I used CP2K with PBE to calculate the maximum atomic spin moment and gap between filled and empty levels for 8 copper-doped crystals. The table gives the values I obtained. Before these calculations, I had relaxed the crystal structures with PBEsol.

| crystal | crystal structure | defect | max. spin moment of an atom (μB) | gap between filled and empty levels (eV) |
|---|---|---|---|---|
| ScTaPb2O6 | Amm2 | Cu-doped, cell of 40 atoms | 0.615 | 1.497 |
| MgZnO2 | Cm | Cu-doped, −1.5% biaxial strain in the (10-10) plane, cell of 36 atoms | 0.726 | 1.013 |
| MgZn3O4 | Pm | Cu-doped, cell of 32 atoms | 0.726 | 0.755 |
| Mg3H3N | Pm-3m | Cu-doped, cell of 28 atoms | 0.502 | 0.726 |
| Hf3TiO8 | P-43m | Cu-doped, cell of 48 atoms | 0.931 | 0.303 |
| CaMgS2 | R-3m | Cu-doped, cell of 28 atoms | 0.419 | 0.000 |
| ScZnAlO4 | R3m | Cu-doped, cell of 28 atoms | 0.621 | 0.000 |
| KMnF3 | cubic perovskite | Cu-doped, cell of 40 atoms | 4.837 | 0.000 |

Comparing the maximum atomic spin moment with the gap between filled and empty levels, I did not see a consistent pattern in these crystals.